**Formation energy, lattice parameter a, elastic constant C11 and shear modulus: crystals of the CsCl type**

We calculated the formation energy, lattice parameter a, elastic constant C11 and shear modulus of 6 crystals of the CsCl type with rev-vdW-DF2, using CP2K 2026.2. The table collects the results.

```
crystal	formation energy (eV/atom)	a (Å)	C11 (GPa)	shear modulus (GPa)
ScCd	-0.307	3.520	88.06	33
ScAg	-0.293	3.413	107.24	30
ScAl	-0.473	3.367	90.40	40
ScPt	-1.249	3.283	185.29	45
AlRu	-0.593	3.004	316.24	106
RuSi	-0.544	2.941	498.09	106
```

Crystals with a higher formation energy mostly have a lower shear modulus. Compare RuSi and ScPt. The formation energy of RuSi is higher, -0.544 eV/atom against -1.249 eV/atom, but its shear modulus is higher: 106 GPa against 45 GPa. The formation energy ranges from -1.249 eV/atom for ScPt up to -0.293 eV/atom for ScAg.